Lattice parameter a and formation energy across a set of crystals with the Heusler structure

The values in this table were calculated, not taken from elsewhere: lattice parameter a and formation energy for 9 crystals with the Heusler structure, from PET-OMat-S runs in UPET 0.3.1.

```
crystal,a (Å),formation energy (eV/atom)
Mg2ZnAg,6.627,-0.1617
Al2NiRh,5.909,-0.8202
NbCo2Pt,6.024,-0.1612
GaNi2Cu,5.721,-0.2473
MnRu2Ge,6.001,-0.2627
Mn2FeCo,5.646,0.0269
ZrHfRu2,6.514,-0.7207
ZrAlCu2,6.237,-0.3636
CdNi2Ru,6.052,0.3111
```

There was no clear trend between the formation energy and the lattice parameter a in this set. The formation energy ranged from -0.8202 eV/atom for Al2NiRh up to 0.3111 eV/atom for CdNi2Ru.